## Crystals of two elements compared by density and maximum zone-centre phonon frequency without LO shift

For 9 crystals of two elements we tabulate the density and maximum zone-centre phonon frequency without LO shift. These are computed results, obtained with MACE-MPA-0+D3(BJ) using MACE. We include the mean atomic mass for comparison, but it is derived from the formula rather than from the calculations.

| crystal | structure | density (g/cm³) | max. phonon at Γ, no LO shift (cm⁻¹) | mean atomic mass (u) |
|---|---|---|---|---|
| BeF2 | P3_121 | 2.21 | 827 | 16 |
| SnO2 | P4_2/mnm | 6.77 | 727 | 50 |
| Cu2O | Pn-3m | 6.20 | 632 | 48 |
| BeBr2 | Ibam | 3.48 | 603 | 56 |
| Sc2O3 | P-3m1 | 4.16 | 548 | 28 |
| CoSi | P2_13 | 6.93 | 441 | 44 |
| MgTe | P6_3mc | 3.83 | 265 | 76 |
| Pd3Sn | Cu3Au type | 11.33 | 211 | 109 |
| Sb2Se3 | Pnma | 5.83 | 203 | 96 |

The maximum zone-centre phonon frequency without LO shift ranges from 203 cm⁻¹ for Sb2Se3 up to 827 cm⁻¹ for BeF2. As a general trend, a crystal with a higher mean atomic mass tends to have a lower maximum zone-centre phonon frequency without LO shift. The trend does not hold for SnO2 and Sc2O3. Although the mean atomic mass of SnO2 is higher (50 u against 28 u), its maximum zone-centre phonon frequency without LO shift of 727 cm⁻¹ is higher than the 548 cm⁻¹ of Sc2O3. Averaged over the 3 crystals that contain oxygen, the maximum zone-centre phonon frequency without LO shift is 636 cm⁻¹. For the remaining crystals it is 425 cm⁻¹.